### Table of maximum atomic spin moment, volume per atom, density and formation energy for crystals of four elements

Each row of the table is one of 7 crystals of four elements. The columns give maximum atomic spin moment, volume per atom, density and formation energy, calculated with PBEsol and the program VASP.

\begin{tabular}{lrrrrr}
\hline
crystal & structure & max. spin moment of an atom (μB) & volume per atom (Å³) & density (g/cm³) & formation energy (eV/atom) \\
\hline
CoNi3GePb & P3m1 & 0.235 & 13.159 & 10.83 & 0.03 \\
Fe9CoPdPt & Pm & 2.741 & 11.982 & 9.97 & 0.02 \\
GdNi2B2C & I4/mmm & 6.764 & 10.673 & 7.99 & -0.54 \\
MnCoW2O8 & P2 & 4.120 & 10.815 & 7.80 & -1.86 \\
La2TiGaO6 & R-3 & 0.710 & 11.920 & 6.85 & -3.05 \\
TiNb2MoO8 & Pmmm & 0.441 & 11.186 & 5.66 & -2.58 \\
Cr2AlCuS6 & R3 & 2.405 & 16.468 & 3.90 & -0.64 \\
\hline
\end{tabular}

Next we compare the density with the formation energy. Crystals with a higher density mostly have a higher formation energy as well. An exception to the trend: La2TiGaO6 has a higher density than Cr2AlCuS6 (6.85 g/cm³ against 3.90 g/cm³), but a lower formation energy (−3.05 eV/atom against −0.64 eV/atom). Split the table into two groups. The 3 crystals that contain oxygen have a mean formation energy of −2.50 eV/atom. The others have a mean of −0.28 eV/atom. For CoNi3GePb the formation energy is 0.03 eV/atom, the highest value in the table. For La2TiGaO6 it is −3.05 eV/atom, the lowest value.